Calculated maximum zone-centre phonon frequency without LO shift and band gap of crystals that contain oxygen

We ran r2SCAN+rVV10 calculations in the unnamed plane-wave code on 14 crystals that contain oxygen and collected their maximum zone-centre phonon frequency without LO shift and band gap in the table below.

| crystal | structure | max. phonon at Γ, no LO shift (cm⁻¹) | band gap (eV) |
|---|---|---|---|
| Ge2CO6 | C222 | 1186.03 | 4.26 |
| HgSO4 | F-43m | 1129.96 | 2.32 |
| CrMoSO5 | Pm | 1040.26 | 1.39 |
| Mg2TaAlO6 | Fm-3m | 986.17 | 2.44 |
| HfAl2PbO6 | P4/mmm | 867.53 | 2.54 |
| SnSiO4 | Cmmm | 865.75 | 3.07 |
| CaHfAl2O6 | P4/mmm | 858.29 | 2.64 |
| Ca2TaInO6 | P4/mmm | 845.32 | 1.40 |
| HfGe2SnO6 | P4/mmm | 832.20 | 1.76 |
| MgBe3O4 | I-42m | 818.00 | 6.68 |
| Ba2TaBiO6 | R-3 | 784.05 | 2.86 |
| La2Si2O7 | Fd-3m | 683.62 | 4.84 |
| ScZnInO4 | R3m | 639.73 | 2.30 |
| PbO | P4/nmm | 420.91 | 1.49 |

Do not look for a trend between the maximum zone-centre phonon frequency without LO shift and the band gap here, because the table does not show one. Although HfGe2SnO6 and MgBe3O4 are close in maximum zone-centre phonon frequency without LO shift (832.20 cm⁻¹ and 818.00 cm⁻¹), they are well apart in band gap (1.76 eV and 6.68 eV).